Density of states near the Fermi level and net spin moment per atom for a set of single layers

The density of states near the Fermi level and net spin moment per atom of 8 single layers were calculated with Quantum ESPRESSO at the LDA level and are collected in the table. The crystal structures had been relaxed beforehand with PBE.

```
crystal  DOS within 0.2 eV of the Fermi level (states/eV per atom)  net moment per atom (μB)
CrPTe4                                                        0.36                       0.4
VWTe2S2                                                       0.63                       0.0
TiCl3                                                         0.78                       0.2
CrSe2                                                         0.88                       0.7
Re3Se5S                                                       0.89                       0.0
FeCl2                                                         0.92                       1.3
FeBr2                                                         1.12                       1.3
FeI2                                                          1.39                       1.3
```

The mean net spin moment per atom is 1.3 μB for the 3 crystals that contain iron and 0.3 μB for the others. On the whole, the density of states near the Fermi level is higher where the net spin moment per atom is larger. Not every pair fits. CrPTe4 has a net spin moment per atom of 0.4 μB and Re3Se5S one of 0.0 μB, yet the density of states near the Fermi level of CrPTe4 (0.36 states/eV per atom) is lower than that of Re3Se5S (0.89 states/eV per atom).